# Calculated density, density of states near the Fermi level and mean nearest-neighbour distance of crystals that contain tin

Calculated values of the density, density of states near the Fermi level and mean nearest-neighbour distance follow for 8 crystals that contain tin. The method is r2SCAN+D3(BJ), and the program is VASP 6.6.1. The mean atomic mass is not a calculated result. It follows from the formula.

| crystal | density (g/cm³) | mean atomic mass (u) | DOS within 0.2 eV of the Fermi level (states/eV per atom) | mean nearest-neighbour distance (Å) |
|---|---|---|---|---|
| ErAuSn (half-Heusler) | 11.0 | 161.0 | 2.484 | 2.876 |
| HfTaSnTe6 (P3m1) | 7.6 | 138.2 | 0.419 | 2.870 |
| SnSe2 (R3m) | 6.1 | 92.2 | 0.256 | 2.772 |
| ReSnSeS3 (P3m1) | 6.4 | 80.0 | 0.363 | 2.512 |
| Sn5C3 (P-43m) | 6.5 | 78.7 | 0.169 | 2.326 |
| HfTaSnS6 (P3m1) | 5.8 | 74.5 | 0.251 | 2.520 |
| NbSnSe2S2 (Cm) | 5.1 | 72.3 | 0.412 | 2.526 |
| CuSn3O4 (P4mm) | 6.2 | 60.5 | 0.197 | 2.114 |

The largest mean nearest-neighbour distance belongs to ErAuSn (2.876 Å), the smallest mean nearest-neighbour distance to CuSn3O4 (2.114 Å). A larger mean nearest-neighbour distance generally goes with a higher density of states near the Fermi level. SnSe2 and ReSnSeS3 run against this tendency. SnSe2 has the larger mean nearest-neighbour distance, 2.772 Å against 2.512 Å, but its density of states near the Fermi level, 0.256 states/eV per atom, is lower than the 0.363 states/eV per atom of ReSnSeS3.